Computed change in volume per atom, substitution energy and distance to the site's neighbours of zinc-doped crystals

Calculations with PBE in CP2K gave the change in volume per atom, substitution energy and distance to the site's neighbours of 10 zinc-doped crystals, which are listed in the table.

| crystal | crystal structure | defect | change in volume (%) | substitution energy (eV) | mean distance to neighbours (Å) |
|---|---|---|---|---|---|
| CuP2 | P2_1/c | Zn-doped, cell of 24 atoms | 1.5 | 0.75 | 2.4687 |
| AlPt | P2_13 | Zn-doped, cell of 32 atoms | 0.2 | 1.25 | 2.6717 |
| Al2PN | P3m1 | Zn-doped, cell of 36 atoms | 0.1 | 0.88 | 2.2708 |
| Al2Ru | Fddd | Zn-doped, cell of 24 atoms | 0.0 | 1.19 | 2.6610 |
| BaAlGe | P-6m2 | Zn-doped, +2.25% biaxial strain in the (0001) plane, cell of 24 atoms | -0.4 | -0.14 | 2.5677 |
| GaInSb2 | P-4m2 | Zn-doped, cell of 32 atoms | -0.4 | 0.28 | 2.6992 |
| Ga3Sb2As | P3m1 | Zn-doped, cell of 24 atoms | -0.7 | 0.36 | 2.6270 |
| MgAl3 | Cmmm | Zn-doped, cell of 32 atoms | -1.1 | -0.10 | 2.8836 |
| GaInAs2 | P-4m2 | Zn-doped, cell of 32 atoms | -1.6 | 0.35 | 2.4966 |
| HgSe | P3_221 | Zn-doped, cell of 24 atoms | -2.7 | -0.67 | 2.4853 |

In most pairs of crystals, the one with the higher substitution energy also had the larger change in volume per atom. Not every pair followed it. Zn-doped GaInAs2 had a higher substitution energy than Zn-doped BaAlGe (0.35 eV against -0.14 eV), but a change in volume per atom of -1.6 %, which was smaller than the -0.4 % of Zn-doped BaAlGe. Only neutral defects were considered, and each energy assumes that atoms were exchanged with the pure elements.